**Data set of crystals that contain oxygen with band gap and effective electron mass**

Listed below are the band gap and effective electron mass of 8 crystals that contain oxygen, as calculated with r2SCAN in GPAW.

| crystal | band gap (eV) | electron mass (mₑ) |
|---|---|---|
| ZrHfO4 (P4/nbm) | 4.38 | 0.9 |
| HfWSi2O8 (Imm2) | 0.62 | 1.9 |
| YNbO4 (P2/c) | 3.87 | 2.0 |
| ZnH2SO5 (P-1) | 5.20 | 0.5 |
| ZnIn4CdO8 (F-43m) | 1.67 | 0.2 |
| HfWO5 (Pmn2_1) | 1.22 | 0.8 |
| Na3SbO4 (P-43n) | 3.03 | 0.4 |
| SrAu2O4 (I4_1/a) | 1.91 | 2.1 |

In this table, band gap and effective electron mass show no clear relation. The largest effective electron mass in the table belongs to SrAu2O4, at 2.1 mₑ, and the smallest to ZnIn4CdO8, at 0.2 mₑ.